The table covers 9 crystals that contain nitrogen. Its columns give the volume per atom, Debye temperature and bulk modulus. Every value comes from a calculation with SevenNet-l3i5 in SevenNet 0.13.0.

```
crystal            volume per atom (Å³)  elastic Debye temperature (K)  bulk modulus (GPa)
YSc2GaN4 (I4/mmm)                 12.05                          661.7               188.9
Sc2GaInN4 (Cmmm)                  11.49                          613.5               185.7
HfTiN2 (P4/mmm)                   10.77                          551.8               273.3
Hf4V2C3N3 (Pm)                    11.07                          509.9               246.5
W3P2N (P-62c)                     12.66                          461.1               298.4
VN (rock salt)                     8.77                          421.0               325.9
ZnSnN2 (P2_1/c)                   14.61                          386.9               121.7
TaW2N3 (P-3m1)                    10.17                          331.0               247.4
LaTaN2F2 (Cmc2_1)                 15.05                          288.7                74.9
```

For LaTaN2F2, the volume per atom is 15.05 Å³. No other crystal here reaches that. At the other end stands VN, with 8.77 Å³. In most pairs of crystals, the one with the higher bulk modulus has the smaller volume per atom. Check W3P2N and Hf4V2C3N3 for yourself. W3P2N has the higher bulk modulus (298.4 GPa, against 246.5 GPa for Hf4V2C3N3), yet its volume per atom (12.66 Å³) is larger than that of Hf4V2C3N3 (11.07 Å³).